Density of states near the Fermi level, mean nearest-neighbour distance and formation energy in crystals that contain antimony

Using VASP 6.6.1 and PBEsol, I worked out the density of states near the Fermi level, mean nearest-neighbour distance and formation energy of 11 crystals that contain antimony. The results are gathered in the table.

```
crystal	DOS within 0.2 eV of the Fermi level (states/eV per atom)	mean nearest-neighbour distance (Å)	formation energy (eV/atom)
AlGa3Sb3N (Pmm2)	0.149	2.404	-0.0133
SrAg4SbAs (R3m)	0.152	2.785	-0.3138
La2BiSb (R-3m)	0.161	3.241	-1.1583
GaSbAsN (P3m1)	0.319	2.229	0.2378
B2SbN (P-4m2)	0.353	1.864	0.5435
In2Ag2Sb (Cm)	0.367	2.949	0.0693
Ag4Bi3Sb (P-6m2)	0.442	2.848	0.0686
AuSbAsI (R3m)	0.615	2.824	0.0083
VGaSb (P3_112)	0.699	2.715	-0.0900
TiNi2Sb (P6_3/mmc)	0.729	2.502	-0.4702
NaTi2SbC (P4/mmm)	0.818	2.308	-0.1921
```

I looked for a link between the formation energy and the density of states near the Fermi level in these crystals and did not find a clear one.